Here we collect the longitudinal speed of sound, transverse speed of sound, density and Young's modulus of 7 crystals that contain sulfur. The values come from calculations with r2SCAN, run in VASP.

\begin{tabular}{lrrrrr}
\hline
crystal & structure & longitudinal speed of sound (km/s) & transverse speed of sound (km/s) & density (g/cm³) & Young's modulus (GPa) \\
\hline
Mg4TeS3 & P3m1 & 5.40 & 2.65 & 2.660 & 50 \\
InS & Pnnm & 3.36 & 2.01 & 4.904 & 48 \\
MgSn3S4 & Pm-3m & 4.86 & 2.76 & 4.602 & 89 \\
MgS & R3m & 6.57 & 3.20 & 2.073 & 57 \\
Pb2SeS & P-3m1 & 3.50 & 1.99 & 7.778 & 78 \\
Sn3PbS4 & Pm-3m & 4.22 & 2.37 & 5.726 & 82 \\
MgHg3Se2S2 & R3m & 3.36 & 1.52 & 6.528 & 41 \\
\hline
\end{tabular}

There is an inverse trend between the transverse speed of sound and the density. Crystals with a higher transverse speed of sound mostly show a lower density. An exception is MgSn3S4. Its transverse speed of sound of 2.76 km/s is higher than the 2.65 km/s of Mg4TeS3. Its density of 4.602 g/cm³ is higher than the 2.660 g/cm³ of Mg4TeS3. The density is highest for Pb2SeS, at 7.778 g/cm³. It is lowest for MgS, at 2.073 g/cm³.